Below are the elastic constant C12 and volume per atom of 15 crystals of three elements. None of these values is measured: each was calculated with PBEsol, using VASP.

```
crystal         structure  C12 (GPa)  volume per atom (Å³)
K2WCl6              Fm-3m         13                  25.2
KTiS2               P-3m1         34                  19.9
YAlP2                P3m1         45                  25.1
SrAl2C2             P-3m1         51                  14.0
GePb2C              P-4m2         55                  24.7
LaAgSb2            P4/nmm         57                  25.5
KCoF3    cubic perovskite         62                  13.1
Mg4SnN4             P-43m         63                  13.1
NiAsS               P2_13         72                  14.7
CaSiN2              I-42d         72                  11.9
MgCdO2             P4/mmm         97                  11.6
SiSn2O4            spinel        106                  13.7
Hf3NbC4             Pm-3m        118                  11.9
ZrAlC2             P4/mmm        134                  11.5
GaW3C               Pm-3m        139                  14.0
```

GaW3C has the highest elastic constant C12 in the table, at 139 GPa, whereas the lowest elastic constant C12 belongs to K2WCl6, at 13 GPa. Crystals with a larger volume per atom tend to have a lower elastic constant C12, although the trend is not perfect.

Compare GaW3C with CaSiN2: GaW3C has the larger volume per atom (14.0 Å³ against 11.9 Å³) but the higher elastic constant C12 (139 GPa against 72 GPa). The 3 crystals that contain potassium have a mean elastic constant C12 of 36 GPa, compared with 84 GPa for the others.